Formation energy, mean nearest-neighbour distance and density calculated for crystals of space group P-6m2 that contain nickel

For 14 crystals of space group P-6m2 that contain nickel, we calculated the formation energy, mean nearest-neighbour distance and density with MACE-MPA-0, using MACE. The results are collected in the table below. Unlike the other columns, the mean atomic mass is fixed by the formula and was not calculated.

| crystal | formation energy (eV/atom) | mean nearest-neighbour distance (Å) | density (g/cm³) | mean atomic mass (u) |
|---|---|---|---|---|
| Ni3CuBi2 | 0.26 | 2.6582 | 11.1 | 109.6 |
| NiAgRh6 | 0.19 | 2.6833 | 11.5 | 98.0 |
| In3Ni8Bi | 0.03 | 2.5426 | 9.8 | 85.2 |
| Al2Ni7Pb2 | -0.04 | 2.4406 | 9.3 | 79.9 |
| CoNiPd2Ge2 | -0.27 | 2.4949 | 9.8 | 79.3 |
| Ni2SbAs | -0.25 | 2.4972 | 8.1 | 78.5 |
| LaNi4Cu | -0.27 | 2.5403 | 8.2 | 72.9 |
| GaInNi2Cu2 | -0.06 | 2.4776 | 8.7 | 71.5 |
| Al2Ni7Sn2 | -0.27 | 2.4236 | 7.8 | 63.8 |
| Ni4SiGe | -0.38 | 2.3472 | 8.1 | 55.9 |
| Al2Ni7Ge2 | -0.36 | 2.3817 | 7.4 | 55.5 |
| Al5Ni4Cu | -0.39 | 2.4799 | 5.7 | 43.3 |
| Al6CoNi | -0.36 | 2.4153 | 4.1 | 34.9 |
| Al3Ni | -0.21 | 2.5454 | 4.0 | 34.9 |

Of all entries, NiAgRh6 shows the largest mean nearest-neighbour distance and Ni4SiGe the smallest, at 2.6833 Å and 2.3472 Å respectively. Crystals with a higher formation energy tend to have a larger mean nearest-neighbour distance as well, although the trend is not strict. Al2Ni7Pb2 runs against this trend. Its formation energy is higher than that of LaNi4Cu (-0.04 eV/atom against -0.27 eV/atom), yet its mean nearest-neighbour distance is smaller (2.4406 Å against 2.5403 Å). The mean nearest-neighbour distance rises steadily through the series Al2Ni7Ge2 2.3817 Å, Al2Ni7Sn2 2.4236 Å, Al2Ni7Pb2 2.4406 Å, in which one element moves down its group.